Longitudinal speed of sound, transverse speed of sound, Young's modulus and formation energy of crystals of three elements

Below are the longitudinal speed of sound, transverse speed of sound, Young's modulus and formation energy of 12 crystals of three elements. They were calculated with PBEsol. The program was VASP.

```
crystal   structure  longitudinal speed of sound (km/s)  transverse speed of sound (km/s)  Young's modulus (GPa)  formation energy (eV/atom)
CuAg2Sn       I-4m2                                 3.8                             1.572                     68                       0.033
AlGa2Sb3       P3m1                                 4.3                             2.441                     76                      −0.113
TlCu4S3      P4/mmm                                 3.5                             1.617                     49                      −0.246
Al3SbAs2      I-4m2                                 5.3                             2.989                     89                      −0.298
LaZnHg2     Heusler                                 2.7                             0.906                     26                      −0.418
Al2CS          P3m1                                 8.1                             4.736                    148                      −0.452
NbAg3S4       P-43m                                 3.4                             1.836                     38                      −0.480
Pb4SeS3        Pmmm                                 3.6                             2.019                     82                      −0.544
Hf2TaC3       P-3m1                                 6.5                             3.979                    514                      −0.948
La3PbS4       Pm-3m                                 4.5                             2.412                     95                      −1.785
YScN2          C2/m                                 8.4                             5.145                    335                      −1.922
AlInO3          R-3                                 7.3                             3.908                    237                      −2.362
```

Where the Young's modulus is higher, the formation energy is usually lower. CuAg2Sn and LaZnHg2 form an exception. CuAg2Sn has the higher Young's modulus of the two, with 68 GPa against 26 GPa. Its formation energy, however, is higher, with 0.033 eV/atom against −0.418 eV/atom. CuAg2Sn has the highest formation energy in the table, at 0.033 eV/atom. AlInO3 has the lowest, at −2.362 eV/atom.